We calculated gap between filled and empty levels and substitution energy for 11 point defects in crystals that contain vanadium. All values come from PBEsol calculations carried out in Quantum ESPRESSO.

<table>
<tr><th>crystal</th><th>crystal structure</th><th>defect</th><th>gap between filled and empty levels (eV)</th><th>substitution energy (eV)</th></tr>
<tr><td>VZn2AsO7</td><td>Cm</td><td>N-doped, cell of 33 atoms</td><td>0.400</td><td>4.70</td></tr>
<tr><td>LiMgVO4</td><td>Cmcm</td><td>Cd-doped, cell of 28 atoms</td><td>0.090</td><td>3.83</td></tr>
<tr><td>V3Ga3N8</td><td>Pm</td><td>C-doped, cell of 28 atoms</td><td>0.190</td><td>3.42</td></tr>
<tr><td>Sr3V2O8</td><td>R-3m</td><td>Mo-doped, cell of 26 atoms</td><td>0.000</td><td>3.16</td></tr>
<tr><td>Mg3VN3</td><td>Cmcm</td><td>C-doped, cell of 28 atoms</td><td>0.000</td><td>3.12</td></tr>
<tr><td>V3Al3N8</td><td>R3</td><td>Ga-doped, cell of 28 atoms</td><td>0.262</td><td>1.83</td></tr>
<tr><td>V2AlAuO7</td><td>C2</td><td>W-doped, cell of 33 atoms</td><td>0.000</td><td>1.83</td></tr>
<tr><td>RbVF3</td><td>cubic perovskite</td><td>Sn-doped, cell of 40 atoms</td><td>1.002</td><td>1.75</td></tr>
<tr><td>VCu3Se4</td><td>P-43m</td><td>P-doped, cell of 32 atoms</td><td>0.000</td><td>1.21</td></tr>
<tr><td>VTl3S4</td><td>I-43m</td><td>Se-doped, cell of 32 atoms</td><td>1.748</td><td>0.22</td></tr>
<tr><td>VMnCuO4</td><td>Cmcm</td><td>Ti-doped, cell of 28 atoms</td><td>0.000</td><td>-1.37</td></tr>
</table>

Sorting the crystals by gap between filled and empty levels does not bring any clear order into their substitution energies.

The defect energies are given for neutral defects, with atoms exchanged with the pure elements.